## Computed change in volume per atom and substitution energy across point defects in crystals that contain indium

We calculated the change in volume per atom and substitution energy for 8 point defects in crystals that contain indium using MACE-MPA-0+D3(BJ) in MACE, and the results are gathered in the table.

| crystal | crystal structure | defect | change in volume (%) | substitution energy (eV) |
|---|---|---|---|---|
| InAlN2 | I-42d | Hg-doped, cell of 40 atoms | 2.351 | 6.49 |
| GaIn3O6 | R3 | Zn-doped, cell of 40 atoms | 0.806 | 1.99 |
| ZnIn4CdO8 | F-43m | H-doped, cell of 28 atoms | 0.273 | 3.95 |
| InSe | R3m | As-doped, cell of 28 atoms | 0.270 | 1.44 |
| CuInS2 | P6_3/mmc | Ni-doped, cell of 32 atoms | -0.191 | 0.65 |
| GaInSeS | R3m | Zn-doped, cell of 28 atoms | -0.981 | 0.02 |
| In2CdSe4 | P-42m | P-doped, cell of 28 atoms | -1.211 | 1.74 |
| In3SbP2 | P3m1 | O-doped, cell of 24 atoms | -2.649 | -1.28 |

The change in volume per atom mostly follows the substitution energy. Crystals whose substitution energy is higher generally show a larger change in volume per atom. The trend does not hold for P-doped In2CdSe4 compared with Ni-doped CuInS2. Although P-doped In2CdSe4 has the higher substitution energy, 1.74 eV against 0.65 eV, its change in volume per atom of -1.211 % is smaller than the -0.191 % of Ni-doped CuInS2. The highest substitution energy in the table belongs to Hg-doped InAlN2, at 6.49 eV. At the other end, O-doped In3SbP2 has the lowest substitution energy, at -1.28 eV. All defects here carry no charge. Their energies refer to atoms exchanged with the pure elements.